# Iridium vacancies: calculated density of states near the Fermi level and maximum shift of a host atom

This table collects our PBEsol results for the density of states near the Fermi level and maximum shift of a host atom of 15 iridium vacancies. We run all calculations in VASP.

| crystal | crystal structure | defect | DOS within 0.4 eV of the Fermi level (states/eV per atom) | max. shift of a host atom (Å) |
|---|---|---|---|---|
| Zr2Ir | I4/mcm | Ir vacancy, cell of 23 atoms | 1.2 | 0.059 |
| CuIr | WC type | Ir vacancy, cell of 35 atoms | 1.0 | 0.059 |
| PtIrMo6 | Pm-3 | Ir vacancy, cell of 31 atoms | 1.0 | 0.064 |
| IrRu5 | R32 | Ir vacancy, cell of 23 atoms | 0.9 | 0.048 |
| ScIr2 | cubic Laves | Ir vacancy, cell of 23 atoms | 0.8 | 0.034 |
| HfIr3 | Cu3Au type | Ir vacancy, cell of 31 atoms | 0.8 | 0.057 |
| IrRe3 | I4/mmm | Ir vacancy, cell of 31 atoms | 0.8 | 0.066 |
| Ir3Mo | Cu3Au type | Ir vacancy, cell of 31 atoms | 0.8 | 0.117 |
| Ba2IrO4 | I4/mmm | Ir vacancy, cell of 34 atoms | 0.6 | 0.344 |
| TiIrSi2 | P2_1/m | Ir vacancy, cell of 31 atoms | 0.5 | 0.273 |
| TiIr2WO8 | Cmm2 | Ir vacancy (site 2 of 2), cell of 23 atoms | 0.4 | 0.313 |
| NiIrSi2 | Pmm2 | Ir vacancy, cell of 31 atoms | 0.3 | 0.108 |
| Al2RhIr | P4/mmm | Ir vacancy, cell of 31 atoms | 0.3 | 0.123 |
| Al3Cu2Ir | Cmmm | Ir vacancy, cell of 23 atoms | 0.2 | 0.157 |
| PtIrSi2 | Cm | Ir vacancy (site 3 of 3), cell of 31 atoms | 0.2 | 0.162 |

As a tendency, the table pairs a higher density of states near the Fermi level with a smaller maximum shift of a host atom. The tendency does not hold for the Ir vacancy in PtIrMo6 and the Ir vacancy in ScIr2. Although the Ir vacancy in PtIrMo6 has the higher density of states near the Fermi level of the two, 1.0 states/eV per atom against 0.8 states/eV per atom, its maximum shift of a host atom of 0.064 Å is larger than the 0.034 Å of the Ir vacancy in ScIr2. Among the crystals that contain silicon, 3 in all, the mean density of states near the Fermi level is 0.3 states/eV per atom. For the rest it is 0.7 states/eV per atom.